Mean nearest-neighbour distance and formation energy of crystals that contain magnesium

The entries in the table are the mean nearest-neighbour distance and formation energy of 11 crystals that contain magnesium, computed with MACE-MPA-0 in MACE. The mean atomic mass is simply obtained from the formula, whereas the other values come from the calculations.

| crystal | structure | mean nearest-neighbour distance (Å) | mean atomic mass (u) | formation energy (eV/atom) |
|---|---|---|---|---|
| Mg2BeB2O6 | Pnn2 | 1.5420 | 15.93 | -2.6332 |
| MgO2 | R-3m | 1.6951 | 18.77 | -1.7995 |
| Mg2P2O7 | C2/m | 1.6351 | 20.23 | -2.7136 |
| Mg3Zn2O5 | I4/mmm | 2.1256 | 28.37 | -2.2709 |
| MgZnO2 | R3m | 1.9923 | 30.42 | -2.1623 |
| MgZnO2 | Pna2_1 | 1.9861 | 30.42 | -2.1766 |
| CaMg | Cmmm | 3.2947 | 32.19 | -0.0537 |
| MgNbO3 | cubic perovskite | 2.1727 | 33.04 | -2.2109 |
| Mg3SeS2 | P3m1 | 2.4937 | 36.00 | -1.3569 |
| MgZn2Cd2S5 | R3m | 2.4335 | 54.02 | -0.8424 |
| MgGeBi2 | I-42d | 2.8074 | 128.72 | 0.1236 |

Of the crystals listed, CaMg has the largest mean nearest-neighbour distance, 3.2947 Å, and Mg2BeB2O6 the smallest, 1.5420 Å. Crystals with a larger mean nearest-neighbour distance tend to have a higher mean atomic mass as well, although the trend is not without exceptions. CaMg and MgZn2Cd2S5 show that the rule can fail. The mean nearest-neighbour distance is larger for CaMg (3.2947 Å) than for MgZn2Cd2S5 (2.4335 Å), whereas the mean atomic mass is lower for CaMg (32.19 u) than for MgZn2Cd2S5 (54.02 u).